The table lists mean nearest-neighbour distance and formation energy for 14 crystals that contain carbon, calculated with LDA in VASP. The mean atomic mass follows from the chemical formula and is therefore not an output of the calculations.

| crystal | mean nearest-neighbour distance (Å) | formation energy (eV/atom) | mean atomic mass (u) |
|---|---|---|---|
| TaNbSiC (R3m) | 2.300 | -0.43 | 78.49 |
| Tl4C3 (R-3m) | 2.287 | 1.58 | 121.94 |
| Zr2TaC2N (P3m1) | 2.240 | -1.20 | 66.90 |
| Hf2CN (C2/m) | 2.235 | -1.51 | 95.75 |
| Sc4C3 (R-3m) | 2.164 | -0.34 | 30.84 |
| Si5C (P3m1) | 2.115 | 0.28 | 25.41 |
| SnC (P6_3/mmc) | 2.055 | 1.42 | 65.36 |
| ZnCr6GeC2 (P4/mmm) | 2.038 | 0.05 | 47.40 |
| V5CN4 (R-3m) | 2.020 | -1.24 | 32.27 |
| Mn2CO (R-3m) | 1.992 | -0.65 | 34.47 |
| V6CN2 (P-31m) | 1.965 | -1.03 | 38.41 |
| TiSiC2 (P6_3mc) | 1.919 | -0.07 | 24.99 |
| Si4GeC5 (R3m) | 1.883 | -0.13 | 24.50 |
| Co2C (Pnnm) | 1.865 | -0.04 | 43.29 |

The largest value of mean nearest-neighbour distance is found for TaNbSiC, the smallest for Co2C. The two values are 2.300 Å and 1.865 Å. Crystals with a larger mean nearest-neighbour distance mostly have a higher mean atomic mass as well. Compare Si5C (mean nearest-neighbour distance 2.115 Å, mean atomic mass 25.41 u) with Co2C (mean nearest-neighbour distance 1.865 Å, mean atomic mass 43.29 u). Here the crystal with the larger mean nearest-neighbour distance has the lower mean atomic mass. Another exception occurs for Sc4C3 relative to ZnCr6GeC2. Mean nearest-neighbour distance: 2.164 Å for Sc4C3, 2.038 Å for ZnCr6GeC2, so the mean nearest-neighbour distance of Sc4C3 is larger. Mean atomic mass: 30.84 u for Sc4C3, 47.40 u for ZnCr6GeC2, so the mean atomic mass of Sc4C3 is lower. TaNbSiC and Tl4C3 have nearly the same mean nearest-neighbour distance (2.300 Å and 2.287 Å) but clearly different mean atomic masses (78.49 u and 121.94 u).